For 12 phosphorus-doped crystals that contain sulfur, the substitution energy, distance to the site's neighbours and maximum gap near the Fermi level were calculated with PBE. The calculations were done in VASP 6.6.1. The table shows the results.

| crystal | crystal structure | defect | substitution energy (eV) | mean distance to neighbours (Å) | max. gap near the Fermi level (eV) |
|---|---|---|---|---|---|
| Al2CS | R3m | P-doped, −2% biaxial strain in the (0001) plane, cell of 28 atoms | -0.149 | 2.2952 | 0.7 |
| Zn3Cd2SeS4 | R3m | P-doped, cell of 30 atoms | 2.149 | 2.3434 | 1.0 |
| ZnS | wurtzite | P-doped, cell of 36 atoms | 2.385 | 2.3238 | 1.9 |
| PbS | I4/mmm | P-doped, −0.5% biaxial strain in the (001) plane, cell of 32 atoms | 1.802 | 2.9348 | 0.3 |
| CsLaS2 | R-3m | P-doped, cell of 28 atoms | 3.210 | 2.9957 | 1.6 |
| CdCu2GeS4 | Pmn2_1 | P-doped, cell of 32 atoms | 1.124 | 2.3230 | 0.3 |
| Zn2SeS | P6_3mc | P-doped, cell of 32 atoms | 2.078 | 2.3290 | 1.3 |
| Cd5Te4S | R3m | P-doped, cell of 30 atoms | 1.469 | 2.5292 | 0.3 |
| Mg4Te2SeS | Pm | P-doped, cell of 32 atoms | 2.576 | 2.5051 | 1.6 |
| Al2SeS | – | P-doped, sheet, cell of 36 atoms | 1.812 | 2.3158 | 1.2 |
| Cd4Se3S | P-43m | P-doped, cell of 32 atoms | 2.075 | 2.5255 | 0.5 |
| Zn4SeS3 | Amm2 | P-doped, cell of 32 atoms | 1.966 | 2.3192 | 1.5 |

In substitution energy, P-doped PbS and P-doped Al2SeS are very close, at 1.802 eV and 1.812 eV. In maximum gap near the Fermi level, they are far apart, at 0.3 eV and 1.2 eV. Most crystals with a higher substitution energy also show a larger maximum gap near the Fermi level. This does not have to hold for every pair. One exception can be seen when P-doped Zn3Cd2SeS4 is compared with P-doped Zn4SeS3. P-doped Zn3Cd2SeS4 has the higher substitution energy, 2.149 eV against 1.966 eV. But its maximum gap near the Fermi level is smaller, 1.0 eV against 1.5 eV. I split the table into two groups. The 4 crystals that contain cadmium have a mean maximum gap near the Fermi level of 0.5 eV. For the rest, the mean is 1.3 eV.

All defects here carry no charge. The energies refer to atoms exchanged with the pure elements.